Elastic constant C13, mean nearest-neighbour distance and maximum zone-centre phonon frequency without LO shift in crystals of two elements, calculated values

For 11 crystals of two elements, the table gives the elastic constant C13, mean nearest-neighbour distance and maximum zone-centre phonon frequency without LO shift as calculated with optB88-vdW using VASP 6.6.1.

| crystal | structure | C13 (GPa) | mean nearest-neighbour distance (Å) | max. phonon at Γ, no LO shift (cm⁻¹) |
|---|---|---|---|---|
| BN | P-6m2 | -0.38 | 1.449 | 1339 |
| Se2C | rutile | 6.31 | 1.709 | 1240 |
| AlN | P-6m2 | 27.74 | 1.816 | 850 |
| SiC | wurtzite | 44.27 | 1.894 | 816 |
| GaN | P-6m2 | 19.83 | 1.862 | 707 |
| SiGe | wurtzite | 22.03 | 2.417 | 396 |
| SiSn | wurtzite | 21.53 | 2.628 | 335 |
| InMo3 | P4/mmm | 133.34 | 2.755 | 258 |
| NbMo2 | I4/mmm | 149.24 | 2.759 | 254 |
| Zn3Pt | P-6m2 | 83.88 | 2.676 | 208 |
| Ta3In | P4/mmm | 117.33 | 2.878 | 176 |

Crystals with a larger mean nearest-neighbour distance tend to have a higher elastic constant C13, though not in every case. One exception is SiSn. It has a larger mean nearest-neighbour distance than AlN, 2.628 Å against 1.816 Å, but a lower elastic constant C13, 21.53 GPa against 27.74 GPa. Crystals that contain nitrogen, 3 in number, average 15.73 GPa in elastic constant C13. The remaining ones average 72.24 GPa. For SiSn and Zn3Pt, the mean nearest-neighbour distance is close, at 2.628 Å and 2.676 Å. The elastic constant C13, at 21.53 GPa and 83.88 GPa, is not.